Listed below are 16 films that contain silicon with their electron affinity, ionisation energy and minimum direct gap, all calculated in VASP 6.6.1 with RPBE. All structures come from an earlier relaxation with PBEsol.

| crystal | crystal structure | film | electron affinity (eV) | ionisation energy (eV) | minimum direct gap (eV) |
|---|---|---|---|---|---|
| SiGeO4(001) | P2_1 | 14.0 Å | 5.140 | 7.92 | 2.8 |
| ZnSiAs2(110) | I-42d | 7.9 Å | 4.402 | 4.98 | 0.9 |
| WSiO4(110) | I4_1md | 8.7 Å | 4.245 | 4.65 | 0.4 |
| SiC(10-10) | P6_3mc | 10.7 Å, H-capped | 2.361 | 4.95 | 2.6 |
| Al4SiO8(001) | C2/m | 7.4 Å | 3.872 | 6.40 | 2.5 |
| HfNiSi(110) | half-Heusler | 4.0 Å | 3.503 | 3.73 | 0.2 |
| ZrSiO4(100) | I-4m2 | 3.7 Å | 3.321 | 7.18 | 4.2 |
| SiGeSn2(11-20) | R3m | 4.3 Å, H-capped | 3.066 | 4.86 | 2.0 |
| Si3Ge(11-20) | R3m | 3.9 Å, H-capped | 2.824 | 5.01 | 2.2 |
| SiGe(010) | Imm2 | 19.4 Å, H-capped | 3.842 | 4.27 | 0.5 |
| SiO2(0001) | P3_221 | 5.5 Å | 4.514 | 8.14 | 3.7 |
| Si3N4(0001) | P6_3/m | 7.3 Å | 3.742 | 5.67 | 1.9 |
| Si5Ge(100) | I-4m2 | 7.8 Å, H-capped | 3.421 | 4.66 | 1.2 |
| BaSiN2(001) | Cmce | 11.3 Å | 1.191 | 3.11 | 2.0 |
| Ca4SiGe(101) | P4/mmm | 16.4 Å | 2.087 | 2.71 | 0.7 |
| SiGeSn(100) | Ima2 | 4.1 Å, H-capped | 2.960 | 4.86 | 1.9 |

At 4.2 eV, the minimum direct gap of ZrSiO4(100) is the largest in the table. That of HfNiSi(110), at 0.2 eV, is the smallest. As a rule, the minimum direct gap is larger where the ionisation energy is higher, with some exceptions. One exception is ZnSiAs2(110). It has a higher ionisation energy than BaSiN2(001), 4.98 eV against 3.11 eV, but a smaller minimum direct gap, 0.9 eV against 2.0 eV. The tendency also fails for Si3N4(0001) compared with SiC(10-10). Although Si3N4(0001) has a higher ionisation energy, 5.67 eV against 4.95 eV, its minimum direct gap is smaller: 1.9 eV against 2.6 eV.